**Crystals of space group Pmc2_1: calculated density and Young's modulus**

The table below gives the density and Young's modulus for 9 crystals of space group Pmc2_1. All values were obtained from PBEsol calculations carried out in VASP.

```
crystal     density (g/cm³)  Young's modulus (GPa)
TiSiO4                  2.1                     46
MgCdSe2                 4.5                     40
Na2SrCdSb2              4.7                     39
GaInAsN                 6.1                    108
AlNi2As                 7.0                    171
NiRuSi2                 7.1                    294
GaNi2As                 8.3                    165
PdPtSi2                10.1                    198
NiPtSiGe               10.5                    206
```

Of all entries, the density is highest for NiPtSiGe, at 10.5 g/cm³, and lowest for TiSiO4, at 2.1 g/cm³. A higher Young's modulus is, for most of the crystals, accompanied by a higher density.

For TiSiO4 and Na2SrCdSb2 the trend is reversed: TiSiO4 has the higher Young's modulus of the two (46 GPa against 39 GPa), while its density is lower (2.1 g/cm³ against 4.7 g/cm³). A mean density of 8.2 g/cm³ is found for the 4 crystals that contain nickel, and one of 5.5 g/cm³ for all others.